## Distance to the site's neighbours and maximum gap near the Fermi level for a set of point defects in crystals that contain rubidium

The table lists the distance to the site's neighbours and maximum gap near the Fermi level of 10 point defects in crystals that contain rubidium, as calculated with PBE in the unnamed code.

| crystal | crystal structure | defect | mean distance to neighbours (Å) | max. gap near the Fermi level (eV) |
|---|---|---|---|---|
| RbCa2AsSe | I-4m2 | Br-doped, cell of 25 atoms | 2.9029 | 0.2 |
| Rb2NiTe2 | Immm | P-doped, cell of 35 atoms | 2.2200 | 0.3 |
| Rb5CuSe3 | P-62m | Te-doped, cell of 27 atoms | 2.6902 | 0.4 |
| Rb2MnS2 | Ibam | Bi-doped, cell of 30 atoms | 2.8476 | 0.5 |
| Rb4Ni3Pd3S8 | C2 | Al-doped, cell of 36 atoms | 2.3082 | 0.6 |
| RbNaH2O2 | Pm | 12.5% F, +1% biaxial strain in the (001) plane | 0.9769 | 1.8 |
| RbLuSO | R3m | Cl-doped, cell of 28 atoms | 2.7990 | 2.1 |
| Cs2Rb2BrCl3 | Pmm2 | 16.7% Te, +0.8% biaxial strain in the (100) plane | 3.9582 | 3.0 |
| RbScO2 | P6_3/mmc | 12.5% Ca, −4.5% biaxial strain in the (0001) plane | 2.2572 | 3.3 |
| Cs2RbF3 | Fmmm | Se-doped, −1.2% biaxial strain in the (110) plane, cell of 30 atoms | 3.3103 | 3.4 |

Within this set, the distance to the site's neighbours gives no clear indication of the maximum gap near the Fermi level. The mean maximum gap near the Fermi level is 2.4 eV among the 3 crystals that contain oxygen and 1.2 eV among the others. Nearly equal distance to the site's neighbours (2.2200 Å for P-doped Rb2NiTe2, 2.2572 Å for RbScO2 with 12.5% Ca) does not imply similar maximum gap near the Fermi level here, as the values of 0.3 eV and 3.3 eV show. The maximum gap near the Fermi level ranges from 0.2 eV for Br-doped RbCa2AsSe to 3.4 eV for Se-doped Cs2RbF3.